Table of mean nearest-neighbour distance, work function and density of states near the Fermi level for films with (001) faces that contain germanium

I ran PBEsol calculations in GPAW 26.7.0 on 11 films with (001) faces that contain germanium to get their mean nearest-neighbour distance, work function and density of states near the Fermi level. The table gives the results.

```
crystal           crystal structure                     film  mean nearest-neighbour distance (Å)  work function (eV)  DOS within 0.2 eV of the Fermi level (states/eV per atom)
VPt4Si2Ge(001)                    –    7 Å, V at the surface                               2.4062               4.655                                                       0.60
CoPdGe2(001)                   P2_1                    9.7 Å                               2.4080               4.542                                                       0.48
Ti3Si2Ge10(001)                   –  11 Å, Si at the surface                               2.5755               4.736                                                       0.41
NbGe2(001)                   I4/mmm                   12.7 Å                               2.6684               4.192                                                       0.34
ScGe(001)                      Cmcm                    5.6 Å                               2.6612               3.689                                                       1.04
Ta2NbSi2Ge4(001)               C222                    6.7 Å                               2.6325               4.284                                                       1.00
Pt4Si2GeSn(001)                   –   7 Å, Sn at the surface                               2.4261               4.705                                                       0.36
PdW2Si2Ge(001)                    –  12 Å, Pd at the surface                               2.5833               4.887                                                       0.69
ZrSiGe(001)                    C2/c                    4.5 Å                               2.5510               3.683                                                       0.68
Ni3SiGe2(001)                     –   9 Å, Si at the surface                               2.2915               4.445                                                       0.45
MoGe2(001)                     Pnma                   12.8 Å                               2.5717               4.020                                                       0.37
```

In this set the work function does not follow the mean nearest-neighbour distance in any clear way. The mean nearest-neighbour distance ranges from 2.2915 Å for Ni3SiGe2(001) to 2.6684 Å for NbGe2(001).